### Transverse speed of sound and minimum direct gap across a set of crystals of space group Cm that contain phosphorus

In the unnamed code, with PBE, the transverse speed of sound and minimum direct gap were calculated for 10 crystals of space group Cm that contain phosphorus, and the table reports the results.

| crystal | transverse speed of sound (km/s) | minimum direct gap (eV) |
|---|---|---|
| GaIn2P3 | 2.832 | 0.7 |
| Al6Sb3AsP2 | 3.122 | 0.4 |
| Al4SbAs2P | 3.287 | 1.0 |
| Al3InSb2P2 | 2.901 | 0.9 |
| Al2AsP | 3.801 | 1.8 |
| Al6As5P | 3.468 | 1.7 |
| Ga5InP6 | 3.350 | 1.1 |
| AlGaIn2P4 | 3.126 | 1.1 |
| Ga2AsP | 3.162 | 0.8 |
| Al6SbAs3P2 | 3.385 | 1.3 |

The largest minimum direct gap in the table belongs to Al2AsP (1.8 eV), the smallest to Al6Sb3AsP2 (0.4 eV). Taken over the whole table, a larger minimum direct gap is mostly found together with a higher transverse speed of sound.

With a transverse speed of sound of 3.287 km/s, Al4SbAs2P exceeds AlGaIn2P4 (3.126 km/s) in this respect, yet the minimum direct gap of Al4SbAs2P, 1.0 eV, is smaller than that of AlGaIn2P4, 1.1 eV. Nearly equal in transverse speed of sound, at 3.122 km/s and 3.126 km/s, Al6Sb3AsP2 and AlGaIn2P4 still differ clearly in minimum direct gap, at 0.4 eV and 1.1 eV.